We calculate the minimum direct gap and volume per atom of 7 crystals that contain yttrium with WC, running GPAW 26.7.0, and collect the results in this table.

| crystal | structure | minimum direct gap (eV) | volume per atom (Å³) |
|---|---|---|---|
| YGaO3 | R-3c | 3.790 | 11.11 |
| YGaO3 | cubic perovskite | 3.375 | 11.22 |
| YScGaN3 | P3m1 | 1.762 | 11.60 |
| Y2Hf2O7 | Fd-3m | 3.009 | 12.81 |
| YAlGa2N4 | P-42m | 2.110 | 12.83 |
| YIn2N3 | P-3m1 | 0.986 | 13.09 |
| YNiBi | half-Heusler | 0.807 | 21.79 |

At 3.790 eV, the minimum direct gap of YGaO3 (R-3c) is the largest in the table. YNiBi sits at the other end with 0.807 eV. As a rule, though not without exceptions, the volume per atom is smaller where the minimum direct gap is larger. The tendency does not hold for Y2Hf2O7 and YScGaN3. Although Y2Hf2O7 has a larger minimum direct gap (3.009 eV, against 1.762 eV for YScGaN3), its volume per atom of 12.81 Å³ is larger than the 11.60 Å³ of YScGaN3. For the 3 crystals that contain oxygen, the minimum direct gap averages 3.391 eV, compared with 1.416 eV for the rest.